The table below lists the distance to the site's neighbours, change in volume per atom and density of states near the Fermi level of 8 point defects in crystals that contain gallium, as they were calculated with r2SCAN in the unnamed plane-wave code.

| crystal | crystal structure | defect | mean distance to neighbours (Å) | change in volume (%) | DOS within 0.4 eV of the Fermi level (states/eV per atom) |
|---|---|---|---|---|---|
| Ga4SbAs2N | Pmm2 | Cd-doped, cell of 32 atoms | 2.435 | 0.92 | 0.1 |
| AlGaPN | Pmm2 | Zn-doped, cell of 32 atoms | 2.219 | -0.20 | 0.1 |
| Ga7Sb6As | R3m | 16.7% Se | 2.562 | -1.11 | 0.1 |
| Lu2Ga8Co | P4/mmm | 6.25% Al | 2.461 | -0.28 | 0.3 |
| Y2Ga8Co | P4/mmm | 6.25% In | 3.041 | 1.81 | 0.3 |
| Ti2GaC | P6_3/mmc | Sn-doped, cell of 32 atoms | 2.978 | 1.14 | 0.3 |
| Ta2GaC | P6_3/mmc | P-doped, cell of 32 atoms | 2.329 | 2.69 | 0.4 |
| Ti2GaN | P6_3/mmc | Sn-doped, cell of 32 atoms | 2.916 | 1.23 | 0.4 |

The change in volume per atom ranged from -1.11 % for Ga7Sb6As with 16.7% Se to 2.69 % for P-doped Ta2GaC. In most cases, a crystal with a larger change in volume per atom than another also had a higher density of states near the Fermi level. One exception was Cd-doped Ga4SbAs2N: its change in volume per atom was larger than that of Lu2Ga8Co with 6.25% Al (0.92 % against -0.28 %), yet its density of states near the Fermi level, 0.1 states/eV per atom, was lower than the 0.3 states/eV per atom of Lu2Ga8Co with 6.25% Al.